Calculated substitution energy, density of states near the Fermi level and distance to the site's neighbours of point defects in crystals that contain indium

Each row is one of 10 point defects in crystals that contain indium. The columns give the substitution energy, density of states near the Fermi level and distance to the site's neighbours. These were calculated in the unnamed code with r2SCAN+SOC.

| crystal | crystal structure | defect | substitution energy (eV) | DOS within 0.4 eV of the Fermi level (states/eV per atom) | mean distance to neighbours (Å) |
|---|---|---|---|---|---|
| In2Pt | antifluorite | Ge-doped, cell of 24 atoms | 0.61 | 0.407 | 2.647 |
| InNi3Sn2 | P6/mmm | Pb-doped, cell of 36 atoms | 0.83 | 0.432 | 2.662 |
| InNi | CsCl type | Al-doped, cell of 32 atoms | -0.77 | 0.459 | 2.563 |
| In2Ni3Se2 | R-3m | Te-doped, cell of 28 atoms | 0.88 | 0.481 | 2.421 |
| InMo6As | Pm-3 | Hg-doped, cell of 32 atoms | 0.61 | 0.504 | 2.815 |
| Ti2InN | P6_3/mmc | Sn-doped, cell of 32 atoms | 0.13 | 0.518 | 3.013 |
| InRh | CsCl type | Pb-doped, cell of 32 atoms | 1.64 | 0.523 | 2.780 |
| Zr6In2Co | P-62m | Sc-doped, cell of 27 atoms | -0.16 | 1.044 | 3.234 |
| Ti3In | P6_3/mmc | Pb-doped, cell of 24 atoms | 0.20 | 1.079 | 2.963 |
| Sc9ZrIn2 | P4/mmm | Hf-doped, cell of 24 atoms | -0.01 | 1.278 | 3.199 |

The distance to the site's neighbours and the density of states near the Fermi level tend to rise together. A larger distance to the site's neighbours mostly goes with a higher density of states near the Fermi level. Ge-doped In2Pt is an exception. Its distance to the site's neighbours is larger than that of Te-doped In2Ni3Se2 (2.647 Å against 2.421 Å). But its density of states near the Fermi level is lower: 0.407 states/eV per atom against 0.481 states/eV per atom. The 3 crystals that contain nickel have a mean density of states near the Fermi level of 0.457 states/eV per atom. The others have a mean of 0.765 states/eV per atom. We treat neutral defects only. The energies assume exchange of atoms with the pure elements.